## Calculated densities of states near the Fermi level of crystals of space group Amm2

Calculations with r2SCAN+rVV10 in VASP 6.6.1 provided the densities of states near the Fermi level of the 11 crystals of space group Amm2 in the table. The calculations used crystal structures that had been relaxed with PBEsol. The mean atomic mass in the table is determined by the composition alone and is not an output of the calculations.

```
crystal	DOS within 0.2 eV of the Fermi level (states/eV per atom)	mean atomic mass (u)
Co3Au3Sn2	0.60	126
NiPtIr2Si4	0.26	94
La2AuPdSi4	0.42	87
TaNb2P3	0.17	77
VW2CN2	0.33	76
TiInBi2O6	0.32	68
MnWB2	0.32	65
ScTiBi2O6	0.32	61
TiAlBi2O6	0.25	59
TiNbSi4	0.37	42
FeNiB2	0.27	34
```

No clear relation between the density of states near the Fermi level and the mean atomic mass is apparent in this table. Of the crystals in the table, Co3Au3Sn2 has the highest density of states near the Fermi level (0.60 states/eV per atom) and TaNb2P3 the lowest density of states near the Fermi level (0.17 states/eV per atom).